**Calculated outward shift of the neighbours and defect formation energy of beryllium vacancies in crystals that contain beryllium**

For 7 beryllium vacancies in crystals that contain beryllium, the outward shift of the neighbours and defect formation energy were calculated with PBE using the unnamed code. The results are given below.

| crystal | crystal structure | defect | mean outward shift of neighbours (Å) | defect formation energy (eV) |
|---|---|---|---|---|
| YNbBe2Si2 | P-3m1 | Be vacancy, cell of 23 atoms | -0.132 | 0.75 |
| RbBe2BO3F2 | R32 | Be vacancy, cell of 35 atoms | 0.181 | 10.03 |
| BaBe3O4 | P-62c | Be vacancy (3-fold site), cell of 63 atoms | 0.219 | 7.74 |
| ZrBe5 | P6/mmm | Be vacancy (8-fold site), cell of 53 atoms | 0.030 | 2.24 |
| Be4CdCu | F-43m | Be vacancy, cell of 23 atoms | 0.012 | 0.49 |
| ZrHfBe10 | P6/mmm | Be vacancy (site 3 of 3), cell of 35 atoms | 0.015 | 2.50 |
| Be4Se3S | P-43m | Be vacancy, cell of 63 atoms | 0.032 | 3.63 |

The largest outward shift of the neighbours in the table belongs to the Be vacancy in BaBe3O4, at 0.219 Å. The smallest outward shift of the neighbours belongs to the Be vacancy in YNbBe2Si2, at -0.132 Å. Where the outward shift of the neighbours is larger, the defect formation energy is usually higher as well. The Be vacancy in BaBe3O4 and the Be vacancy in RbBe2BO3F2 run against this tendency: the Be vacancy in BaBe3O4 has the larger outward shift of the neighbours (0.219 Å against 0.181 Å), yet its defect formation energy is lower (7.74 eV against 10.03 eV).

Neutral defects are assumed throughout. The reference for exchanged atoms is the pure elements.